# Table of electronic permittivity, minimum direct gap, density and lattice parameter a for crystals of the CsCl type that contain iodine

Calculated here with PBEsol in Quantum ESPRESSO: electronic permittivity, minimum direct gap, density and lattice parameter a of 6 crystals of the CsCl type that contain iodine, one row per crystal.

\begin{tabular}{lrrrr}
\hline
crystal & electronic relative permittivity & minimum direct gap (eV) & density (g/cm³) & a (Å) \\
\hline
CsI & 3.504 & 3.923 & 4.7 & 4.506 \\
RbI & 3.372 & 3.670 & 4.3 & 4.353 \\
KI & 3.413 & 3.714 & 3.7 & 4.215 \\
TlI & 7.736 & 1.755 & 7.8 & 4.130 \\
NaI & 3.853 & 2.657 & 3.9 & 3.987 \\
LiI & 4.487 & 2.153 & 4.0 & 3.809 \\
\hline
\end{tabular}

At the top of the range sits CsI, with a lattice parameter a of 4.506 Å. LiI is at the bottom with 3.809 Å. Crystals with a larger minimum direct gap tend to have a larger lattice parameter a as well, though not in every case. Compared with RbI, KI has a larger minimum direct gap, 3.714 eV against 3.670 eV, and nevertheless a smaller lattice parameter a, 4.215 Å against 4.353 Å. Each step down the group increases the lattice parameter a, as the series LiI 3.809 Å, NaI 3.987 Å, KI 4.215 Å, RbI 4.353 Å, CsI 4.506 Å shows.